**Calculated surface energy and band gap of films that contain lead**

Listed below are the surface energy and band gap of 10 films that contain lead. All values are calculated, with PBE as the method and Quantum ESPRESSO as the program.

```
crystal           crystal structure    film  surface energy (J/m²)  band gap (eV)
Pb5Se4S(100)                   Immm   6.5 Å                   0.48           0.00
SrPb(010)                      Cmcm  18.6 Å                   0.31           0.00
Pb2TeS(11-20)                  R-3m   6.7 Å                   0.46           0.00
CaPbB4C4(100)                  I422  10.8 Å                   1.88           0.62
Pb5Te4Se(100)                  C2/m   6.6 Å                   0.36           0.65
Pb5Se2S3(100)                  Imm2   6.4 Å                   0.41           0.72
SnPb4Se5(11-20)                R-3m   8.7 Å                   0.24           0.95
Pb6SeS5(110)                   P2/m   7.4 Å                   0.32           0.99
HfAl2PbO6(11-20)              P-3m1   3.5 Å                   0.28           2.67
LiPbIO(010)                    C2/m   6.1 Å                   0.19           2.84
```

Crystals with a larger band gap tend to have a lower surface energy, although the relation is not strict. The comparison of Pb5Se2S3(100) with SrPb(010) runs against this tendency. Although the band gap of Pb5Se2S3(100) is larger, at 0.72 eV compared with 0.00 eV, its surface energy of 0.41 J/m² is higher than the 0.31 J/m² of SrPb(010). Another exception concerns CaPbB4C4(100) and Pb2TeS(11-20). With a band gap of 0.62 eV, CaPbB4C4(100) exceeds Pb2TeS(11-20) (0.00 eV) in this respect, but its surface energy (1.88 J/m²) is higher than that of Pb2TeS(11-20) (0.46 J/m²). The surface energy ranges from 0.19 J/m² for LiPbIO(010) to 1.88 J/m² for CaPbB4C4(100).